The table below summarises the minimum optical phonon frequency, elastic constant C44, elastic constant C33 and elastic constant C13 of 7 crystals of space group P3m1. All values were obtained from MACE-MPA-0 calculations performed in MACE.

| crystal | min. optical phonon at Γ (cm⁻¹) | C44 (GPa) | C33 (GPa) | C13 (GPa) |
|---|---|---|---|---|
| TaAlN2 | 158.65 | 62.84 | 309 | 164.15 |
| TaCoNi3Ge | 84.67 | 43.24 | 294 | 149.33 |
| Zr3Al2MoN2 | 63.89 | 81.48 | 234 | 104.60 |
| NiRu2SiGe2 | 68.96 | 12.00 | 223 | 176.29 |
| Si8Ge3Sn | 45.70 | 35.38 | 166 | 38.08 |
| NiCuSn2 | 46.86 | 47.12 | 147 | 56.55 |
| AlGa2As3 | 55.43 | 29.30 | 133 | 38.73 |

- Values of the minimum optical phonon frequency range from 45.70 cm⁻¹ for Si8Ge3Sn to 158.65 cm⁻¹ for TaAlN2.
- A higher minimum optical phonon frequency is, for the most part, accompanied by a higher elastic constant C13.
- TaAlN2 and NiRu2SiGe2 run counter to this tendency. The minimum optical phonon frequency of TaAlN2 (158.65 cm⁻¹) exceeds that of NiRu2SiGe2 (68.96 cm⁻¹), whereas the elastic constant C13 of TaAlN2 (164.15 GPa) is lower than that of NiRu2SiGe2 (176.29 GPa).